Gap between filled and empty levels and defect formation energy of sulfur interstitials

For 16 sulfur interstitials, the table gives the gap between filled and empty levels and defect formation energy as calculated with PBE in VASP 6.6.1.

```
crystal     crystal structure                                                                       defect  gap between filled and empty levels (eV)  defect formation energy (eV)
Na2S             antifluorite                                             S interstitial, cell of 49 atoms                                      2.02                         4.097
Zn3Se2S                  P3m1                                             S interstitial, cell of 25 atoms                                      1.03                         1.970
Sn4SeS7                   R3m                                             S interstitial, cell of 25 atoms                                      0.40                         1.176
Mg8TeSe3S4               P3m1                                             S interstitial, cell of 49 atoms                                      1.61                         0.897
Cd3Hg2SeS4                R3m                                             S interstitial, cell of 31 atoms                                      0.02                         1.411
CdZnS2                 P6_3mc                                             S interstitial, cell of 33 atoms                                      0.88                         1.633
KCrP2S7                    C2                                             S interstitial, cell of 34 atoms                                      1.10                         0.768
InPS4                     I-4                                             S interstitial, cell of 31 atoms                                      1.97                         1.008
Ge3TeSeS                   Cm  S interstitial, −1.5% biaxial strain in the (11-20) plane, cell of 25 atoms                                      0.29                         1.715
Hg2SeS                   P3m1                                             S interstitial, cell of 37 atoms                                      0.00                         1.011
Li2S                     Immm    S interstitial, +3.6% biaxial strain in the (110) plane, cell of 25 atoms                                      2.16                         5.467
SiS2                    I-42d                                             S interstitial, cell of 25 atoms                                      2.34                         1.484
Pb3Se2S                  Immm                                             S interstitial, cell of 31 atoms                                      0.43                         1.058
Cd4SeS3                  P3m1                                             S interstitial, cell of 33 atoms                                      0.41                         1.575
KCrS2                    R-3m                                             S interstitial, cell of 29 atoms                                      1.21                         1.708
PbS                 rock salt                                             S interstitial, cell of 33 atoms                                      0.43                         2.824
```

Sorting by the defect formation energy does not give any clear pattern in the gap between filled and empty levels. Highest value of gap between filled and empty levels: the S interstitial in SiS2, 2.34 eV. Lowest value: the S interstitial in Hg2SeS, 0.00 eV. Compare the S interstitial in InPS4 and the S interstitial in Hg2SeS: defect formation energy 1.008 eV and 1.011 eV, gap between filled and empty levels 1.97 eV and 0.00 eV. The first pair is close, the second is not.